# Densities for crystals that contain hafnium

For 16 crystals that contain hafnium, the densities were calculated with PBE in the unnamed plane-wave code. The values are given below. The column of mean atomic mass was obtained from the formula alone.

| crystal | structure | mean atomic mass (u) | density (g/cm³) |
|---|---|---|---|
| HfPb2 | I4/mmm | 197.63 | 12.7 |
| La2Hf3C | R-3m | 137.55 | 10.3 |
| HfMo | CsCl type | 137.22 | 12.4 |
| LiHf4Br2 | Immm | 125.82 | 8.6 |
| Hf2B | I4/mmm | 122.60 | 12.4 |
| HfN | Pmm2 | 96.25 | 8.9 |
| Hf5AlN6 | P4/mmm | 83.62 | 12.2 |
| Hf2O3 | Cm | 81.00 | 10.1 |
| HfNb2Si2O2 | I4/mmm | 64.64 | 7.5 |
| HfC3 | Cu3Au type | 53.63 | 9.3 |
| HfC3 | P6_3/mmc | 53.63 | 8.0 |
| HfB3 | R-3c | 52.73 | 8.6 |
| HfSiO4 | R3m | 45.10 | 3.6 |
| HfB3N | R32 | 44.99 | 7.4 |
| HfB3N | C2/m | 44.99 | 7.6 |
| HfB4 | I4/mmm | 44.35 | 5.6 |

The density ranges from 3.6 g/cm³ for HfSiO4 to 12.7 g/cm³ for HfPb2. A higher density tends to go with a higher mean atomic mass, though not in every case.

Against the tendency, the mean atomic mass of Hf2O3 is lower than that of LiHf4Br2 (81.00 u against 125.82 u), although Hf2O3 has the higher density (10.1 g/cm³ against 8.6 g/cm³). Density is the mean atomic mass divided by the volume per atom. For LiHf4Br2 the volume per atom is 24.34 Å³, against 13.32 Å³ for Hf2O3, which is why LiHf4Br2 is the less dense of the two in spite of its heavier atoms. It is expected that PBE gives slightly larger volumes than measured and hence slightly low densities.